### Computed electron affinity and minimum direct gap across films that contain nitrogen

Calculations with PBE in GPAW provided the electron affinity and minimum direct gap of 14 films that contain nitrogen, which are summarized in the table below. The crystal structures used here had been relaxed beforehand with PBEsol.

```
crystal         crystal structure                    film  electron affinity (eV)  minimum direct gap (eV)
Li4NF(001)                 I4_1/a                   9.8 Å                    1.49                      1.0
Li3N(10-10)                P6/mmm                  15.6 Å                    1.83                      1.1
ScGaN2(010)                Pmc2_1                  11.8 Å                    2.16                      1.8
YScInN3(001)                    –  10 Å, Y at the surface                    2.29                      0.5
AlN(10-10)               wurtzite                  16.2 Å                    2.82                      2.9
Y2Si3N4O3(100)            P-42_1m                  11.4 Å                    2.89                      1.7
Sc2GaN3(10-10)              P-3m1                   5.4 Å                    3.20                      2.2
GaAlN2(100)                Pmn2_1                   9.4 Å                    3.38                      2.5
AlGaAsN(11-20)                R3m                   7.0 Å                    3.89                      0.9
GaN(110)              zinc blende                  14.6 Å                    4.12                      1.7
GaNO4(100)                    I-4                   4.5 Å                    4.20                      3.4
Al2PN(11-20)                  R3m                   8.6 Å                    4.29                      1.0
AlGa2P2N(100)                Imm2                   7.2 Å                    4.57                      0.5
BC2N(110)                  P222_1                   7.7 Å                    4.59                      0.7
```

The minimum direct gap does not follow the electron affinity in any evident way for this set of crystals. A similar electron affinity does not imply a similar minimum direct gap here. For GaN(110) the electron affinity is 4.12 eV and the minimum direct gap 1.7 eV, for GaNO4(100) the electron affinity is 4.20 eV and the minimum direct gap 3.4 eV.